## Crystals of space group R3m: effective electron mass and band gap

We calculated the effective electron mass and band gap for 14 crystals of space group R3m with LDA in CP2K 2026.2, and the results are listed below. The crystal structures themselves come from an earlier relaxation with r2SCAN, a separate method.

| crystal | electron mass (mₑ) | band gap (eV) |
|---|---|---|
| Zn5Te2Se3 | 0.06 | 0.4 |
| Zn2Cd2HgS5 | 0.07 | 0.4 |
| Ga5As4P | 0.03 | 0.4 |
| Si7Ge3 | 0.26 | 0.5 |
| AlGa2In2P5 | 0.08 | 0.6 |
| Mg2Cd3Te5 | 0.08 | 0.9 |
| ZrSi3GeSnN8 | 0.23 | 1.0 |
| ScB4N5 | 2.80 | 1.3 |
| Al5As4P | 0.37 | 1.4 |
| Al3Ga2P5 | 0.34 | 1.5 |
| AlGa4P5 | 0.34 | 1.5 |
| Sc5B2N7 | 2.15 | 1.7 |
| Ga5B2N7 | 0.27 | 2.5 |
| Al5B2N7 | 0.38 | 3.0 |

There is a tendency here: a larger band gap usually goes along with a larger effective electron mass. Ga5B2N7 and ScB4N5 go against this. With 2.5 eV, Ga5B2N7 has the larger band gap (for ScB4N5 it is 1.3 eV), but the effective electron mass of Ga5B2N7, 0.27 mₑ, is smaller than that of ScB4N5, 2.80 mₑ. The 4 crystals that contain boron have a mean band gap of 2.1 eV. For the others, the mean is 0.9 eV.